For 17 crystals of space group Cmmm, we calculated the density and volume per atom with SevenNet-0 in SevenNet, and the results are gathered in the table below. Unlike the other columns, the mean atomic mass needs no calculation of the crystal. The formula fixes it.

| crystal | density (g/cm³) | mean atomic mass (u) | volume per atom (Å³) |
|---|---|---|---|
| MnSiO4 | 4.595 | 24.50 | 8.9 |
| TiVO4 | 4.285 | 27.13 | 10.5 |
| Si3SnO8 | 5.036 | 27.58 | 9.1 |
| TiAl2 | 3.524 | 33.94 | 16.0 |
| NbV2MoO8 | 5.093 | 34.89 | 11.4 |
| SbPO4 | 5.426 | 36.12 | 11.1 |
| ZrTi3N4 | 5.831 | 36.36 | 10.4 |
| HfGe3O8 | 6.903 | 43.70 | 10.5 |
| HfV3N4 | 8.503 | 48.42 | 9.5 |
| HfVO4 | 7.032 | 48.90 | 11.5 |
| FeCoNi6 | 8.861 | 58.37 | 10.9 |
| Ni3Cu | 8.981 | 59.91 | 11.1 |
| Al3Ni2Pt | 8.345 | 65.57 | 13.0 |
| HfTi2Pb3O9 | 8.714 | 69.32 | 13.2 |
| TiMo | 7.437 | 71.91 | 16.1 |
| TaSeO | 9.232 | 91.97 | 16.5 |
| TaNb | 12.416 | 136.93 | 18.3 |

There is a general tendency for the mean atomic mass to be higher in crystals whose volume per atom is larger. Compare TiAl2 with FeCoNi6. Although the volume per atom of TiAl2 (16.0 Å³) is larger than that of FeCoNi6 (10.9 Å³), the mean atomic mass of TiAl2 (33.94 u) is lower than that of FeCoNi6 (58.37 u). NbV2MoO8 and HfV3N4 form a further exception. The volume per atom of NbV2MoO8 is larger (11.4 Å³ against 9.5 Å³ for HfV3N4), while the mean atomic mass of NbV2MoO8 is lower, with 34.89 u against 48.42 u.